# Young's modulus, elastic constant C13 and elastic constant C44 for a set of crystals that contain silicon

Listed below are the calculated Young's modulus, elastic constant C13 and elastic constant C44 of 9 crystals that contain silicon. The calculations were done with GFN1-xTB in tblite.

| crystal | structure | Young's modulus (GPa) | C13 (GPa) | C44 (GPa) |
|---|---|---|---|---|
| Si3GeC4 | P3m1 | 314.38 | 81.3 | 107.78 |
| Si7Ge2Sn7 | P3m1 | 46.86 | 44.6 | 12.05 |
| Si6GeSn3 | R3m | 75.02 | 43.6 | 24.11 |
| SiGe11 | P3m1 | 87.22 | 39.2 | 27.67 |
| Si5GeSn2 | P3m1 | 73.14 | 42.4 | 24.23 |
| Si3Sn7 | R3m | 54.40 | 42.9 | 17.76 |
| Si5Ge3Sn2 | R3m | 81.48 | 44.5 | 25.80 |
| Si2Ge4SnPb | P3m1 | 42.18 | 44.0 | 17.75 |
| Si2Ge3Sn | I-4m2 | 82.62 | 57.5 | 35.99 |

The elastic constant C44 is highest for Si3GeC4 (107.78 GPa) and lowest for Si7Ge2Sn7 (12.05 GPa). Looking down the table, one sees that the elastic constant C44 mostly follows the Young's modulus: crystals with a higher Young's modulus usually have a higher elastic constant C44. A comparison of Si7Ge2Sn7 with Si2Ge4SnPb runs against this tendency: Si7Ge2Sn7 has a higher Young's modulus (46.86 GPa against 42.18 GPa), and yet its elastic constant C44, 12.05 GPa, is lower than the 17.75 GPa of Si2Ge4SnPb.